Here 6 crystals that contain nitrogen are compared by their static permittivity and density, each value calculated with PBE as implemented in VASP.

| crystal | structure | static relative permittivity | density (g/cm³) |
|---|---|---|---|
| SiC2N4 | Pn-3m | 5 | 1.202 |
| AlB3N4 | R3m | 9 | 3.379 |
| BaSrH3NO6 | P-6 | 10 | 3.674 |
| ScAlGa2N4 | P-42m | 11 | 4.554 |
| YAl2GaN4 | P3m1 | 11 | 4.397 |
| ScAlIn2N4 | P-42m | 12 | 5.233 |

Next, set density against static permittivity. On the whole, the crystals with a higher density are those with a higher static permittivity. Reading down the column, ScAlIn2N4 has the highest density, 5.233 g/cm³, and SiC2N4 the lowest, 1.202 g/cm³.